# Table of surface energy, work function and density of states near the Fermi level for films that contain molybdenum

Below are 9 films that contain molybdenum with their surface energy, work function and density of states near the Fermi level. Every value comes from a PBE calculation in VASP.

| crystal | crystal structure | film | surface energy (J/m²) | work function (eV) | DOS within 0.2 eV of the Fermi level (states/eV per atom) |
|---|---|---|---|---|---|
| Mo2C(001) | Pbcn | 10.4 Å | 3.2 | 3.648 | 0.744 |
| MoB2(11-20) | R-3m | 4.5 Å | 3.0 | 4.873 | 0.340 |
| TiMo4(010) | Fmmm | 4.5 Å | 2.6 | 4.490 | 1.336 |
| CoNiCuMo(100) | I-4m2 | 7.2 Å | 2.3 | 4.704 | 1.035 |
| MoSi2(001) | I4/mmm | 3.9 Å | 2.3 | 4.423 | 1.145 |
| Pt2Mo(001) | Immm | 12.5 Å | 2.2 | 5.418 | 0.887 |
| VWMoSi6(100) | Fmm2 | 6.8 Å | 2.2 | 4.208 | 0.903 |
| Al5Mo(10-10) | P6_322 | 4.3 Å | 1.8 | 4.403 | 0.678 |
| Mo5As4(110) | I4/m | 13.7 Å | 0.9 | 4.128 | 0.608 |

In this table, the density of states near the Fermi level and the surface energy show no clear relation. The density of states near the Fermi level ranges from 0.340 states/eV per atom for MoB2(11-20) to 1.336 states/eV per atom for TiMo4(010).